**Band gap, volume per atom and density of crystals that contain oxygen, calculated values**

For 8 crystals that contain oxygen, the band gap, volume per atom and density listed here were obtained from calculations with WC, carried out in GPAW. The column of mean atomic mass is derived from the chemical formulae rather than from the calculations.

```
crystal                    band gap (eV)  volume per atom (Å³)  mean atomic mass (u)  density (g/cm³)
ScIn3O6 (R3)                         2.2                 12.43                    49              6.5
K3NaTe2O6 (P-3)                      3.5                 18.10                    41              3.8
LaAl2BiO6 (P4/mmm)                   2.9                 10.73                    50              7.7
SiO2 (P3_221)                        5.7                 13.00                    20              2.6
CaZrO3 (cubic perovskite)            3.3                 13.69                    36              4.3
ScGaIn2O6 (R3)                       2.3                 11.71                    44              6.2
TiO2 (P4_2/nmc)                      2.4                  9.68                    27              4.6
Ba2LaTaO6 (Pmm2)                     2.9                 17.81                    69              6.4
```

Taken as a whole, the table shows a smaller band gap for crystals whose density is higher. An exception is found in LaAl2BiO6 and ScGaIn2O6. The density of LaAl2BiO6 is higher (7.7 g/cm³ against 6.2 g/cm³), but its band gap, at 2.9 eV, is larger than that of ScGaIn2O6, at 2.3 eV. The largest band gap in the table belongs to SiO2 (5.7 eV). The smallest is that of ScIn3O6 (2.2 eV).